### Point defects in crystals that contain selenium: change in volume per atom and density of states near the Fermi level

So we have 9 point defects in crystals that contain selenium. For each, the table shows the change in volume per atom and density of states near the Fermi level, calculated with r2SCAN+D3(BJ). The code was VASP.

\begin{tabular}{lrrrr}
\hline
crystal & crystal structure & defect & change in volume (\%) & DOS within 0.4 eV of the Fermi level (states/eV per atom) \\
\hline
NbWSe4 & P-6m2 & As-doped, cell of 24 atoms & -0.310 & 0.5 \\
ReW2MoSe8 & Pmm2 & Cl-doped, cell of 24 atoms & -1.235 & 0.4 \\
HfTaSe4 & P-3m1 & S-doped, cell of 24 atoms & -0.654 & 0.3 \\
Pt4Te3Se5 & P3m1 & 6.67\% Bi & 0.507 & 0.3 \\
HfTi4Se5S5 & P3m1 & 6.67\% As & -0.608 & 0.2 \\
PtSeS & P-3m1 & Ga-doped, cell of 24 atoms & -2.207 & 0.2 \\
HfTiTe2Se2 & P3m1 & Ga-doped, cell of 24 atoms & 1.337 & 0.2 \\
Pt3TeSe5 & P3m1 & Ga-doped, cell of 36 atoms & -0.382 & 0.2 \\
Ta2Se & P4/nmm & P-doped, cell of 24 atoms & -1.706 & 0.5 \\
\hline
\end{tabular}

Compare the density of states near the Fermi level with the change in volume per atom. There's no clear pattern in this table.